## Band gap and electron affinity of films with (100) faces that contain oxygen

This section reports calculated band gap and electron affinity for 9 films with (100) faces that contain oxygen. All values come from r2SCAN+rVV10 calculations carried out in VASP 6.6.1. Note on method: the structures were relaxed with PBE ahead of, and independently of, the calculations reported here.

```
crystal,crystal structure,film,band gap (eV),electron affinity (eV)
ZrGeO4(100),I-4m2,7.7 Å,3.2,3.73
Hf2SeO3(100),–,"10 Å, Se at the surface",0.6,5.02
AlNO4(100),I-4,9.2 Å,3.1,4.59
ZrO2(100),P4_2/nmc,5.4 Å,3.1,2.09
HfO2(100),–,"10 Å, O at the surface",4.7,3.40
SnO2(100),–,"7 Å, O at the surface",1.9,6.47
Sr2MgB2O6(100),C2/m,12.0 Å,3.9,0.78
NbVO4(100),Imm2,4.0 Å,1.0,3.78
Al2O3(100),C2/m,17.4 Å,4.9,2.29
```

The band gap and the electron affinity broadly move in opposite directions: entries whose band gap is larger mostly have an electron affinity that is smaller. One departure from the trend involves HfO2(100) and ZrO2(100). The band gap is 4.7 eV for HfO2(100) and 3.1 eV for ZrO2(100), whereas the electron affinity is 3.40 eV and 2.09 eV respectively, so the electron affinity of HfO2(100) is larger despite its larger band gap. At 6.47 eV, the electron affinity of SnO2(100) exceeds that of every other entry, and at 0.78 eV, the electron affinity of Sr2MgB2O6(100) is below all the rest.